Each row of the table is one of 16 phosphorus-doped crystals, and the columns give the substitution energy and change in volume per atom. All values come from calculations with r2SCAN, run in VASP.

```json
[
  {"crystal": "Mg5ZnO6", "crystal structure": "C2/m", "defect": "P-doped, cell of 24 atoms", "substitution energy (eV)": 8.52, "change in volume (%)": 8.6},
  {"crystal": "ScZnGaO4", "crystal structure": "R3m", "defect": "P-doped, cell of 28 atoms", "substitution energy (eV)": 7.02, "change in volume (%)": 4.6},
  {"crystal": "ZrTi2CN2", "crystal structure": "I4mm", "defect": "P-doped, cell of 30 atoms", "substitution energy (eV)": 4.47, "change in volume (%)": 4.2},
  {"crystal": "Ta4N5", "crystal structure": "I4/m", "defect": "P-doped, cell of 36 atoms", "substitution energy (eV)": 3.45, "change in volume (%)": 2.9},
  {"crystal": "Sc3ZrN4", "crystal structure": "Pm-3m", "defect": "P-doped, cell of 32 atoms", "substitution energy (eV)": 3.29, "change in volume (%)": 3.5},
  {"crystal": "Zn5CdS6", "crystal structure": "P3m1", "defect": "P-doped, cell of 36 atoms", "substitution energy (eV)": 2.49, "change in volume (%)": -0.1},
  {"crystal": "TiTaCN", "crystal structure": "R3m", "defect": "P-doped, cell of 28 atoms", "substitution energy (eV)": 2.37, "change in volume (%)": 3.7},
  {"crystal": "MgZn5Te3S3", "crystal structure": "P3m1", "defect": "P-doped, cell of 36 atoms", "substitution energy (eV)": 1.94, "change in volume (%)": 0.0},
  {"crystal": "Nb3AlCN3", "crystal structure": "Pmm2", "defect": "P-doped, cell of 32 atoms", "substitution energy (eV)": 1.55, "change in volume (%)": 3.6},
  {"crystal": "TiNbC2", "crystal structure": "R-3m", "defect": "P-doped, cell of 28 atoms", "substitution energy (eV)": 1.33, "change in volume (%)": 3.3},
  {"crystal": "Hf6C5", "crystal structure": "C2/m", "defect": "P-doped, cell of 33 atoms", "substitution energy (eV)": 0.79, "change in volume (%)": 2.4},
  {"crystal": "Si4Ge2SnC3", "crystal structure": "P3m1", "defect": "P-doped, cell of 30 atoms", "substitution energy (eV)": 0.78, "change in volume (%)": 4.1},
  {"crystal": "Si7Ge", "crystal structure": "I-42m", "defect": "P-doped, cell of 32 atoms", "substitution energy (eV)": 0.29, "change in volume (%)": -0.8},
  {"crystal": "Rh3Sn2S2", "crystal structure": "R-3m", "defect": "P-doped, cell of 28 atoms", "substitution energy (eV)": 0.14, "change in volume (%)": -0.2},
  {"crystal": "Si3As4", "crystal structure": "P-43m", "defect": "P-doped, cell of 28 atoms", "substitution energy (eV)": -0.11, "change in volume (%)": -0.9},
  {"crystal": "ScB2", "crystal structure": "P6/mmm", "defect": "P-doped, cell of 24 atoms", "substitution energy (eV)": -0.25, "change in volume (%)": 2.5}
]
```

The change in volume per atom ranges from −0.9 % for P-doped Si3As4 to 8.6 % for P-doped Mg5ZnO6. In most cases, a crystal whose substitution energy is higher also has a change in volume per atom that is larger, although there are exceptions.

Compare P-doped Zn5CdS6 with P-doped Si4Ge2SnC3. Although P-doped Zn5CdS6 has the higher substitution energy (2.49 eV, against 0.78 eV for P-doped Si4Ge2SnC3), its change in volume per atom of −0.1 % is smaller than the 4.1 % of P-doped Si4Ge2SnC3. Averaged over the 3 crystals that contain sulfur, the change in volume per atom is −0.1 %. For the remaining crystals the mean is 3.2 %. For all defects, the charge is zero and the energy is based on exchanging atoms with the pure elements.